### Minimum direct gaps, crystals that contain germanium

Calculated with PW91 in GPAW: minimum direct gaps for 11 crystals that contain germanium. Structures were relaxed beforehand with PBEsol. The mean atomic mass is fixed by the formula and is not a result of the runs.

```
crystal            mean atomic mass (u)  minimum direct gap (eV)
MgZnGe2O6 (R3)                    33.09                     3.14
GeO2 (P4_12_12)                   34.88                     3.48
HfSi2GeO8 (I-4m2)                 36.27                     1.55
Ge2N2O (Cmc2_1)                   37.85                     2.99
Si2GePbO8 (C2)                    38.67                     2.05
Ge3N4 (Fd-3m)                     39.13                     2.24
GeTe2O6 (P2_1/c)                  47.09                     3.89
In8SiGeO16 (P-1)                  49.05                     1.24
Si3GeSn2 (Imm2)                   65.72                     0.28
VTlGeC (R3m)                      84.99                     0.73
GeTe (R3m)                       100.11                     0.55
```

GeTe2O6 has the largest minimum direct gap at 3.89 eV. Si3GeSn2 has the smallest minimum direct gap at 0.28 eV. Mean atomic mass tends to be lower where minimum direct gap is larger.

GeTe2O6 and HfSi2GeO8 go against this: GeTe2O6 has the larger minimum direct gap (3.89 eV against 1.55 eV) but the higher mean atomic mass (47.09 u against 36.27 u). Minimum direct gap averages 2.62 eV over the 7 crystals that contain oxygen and 0.95 eV over the remaining ones.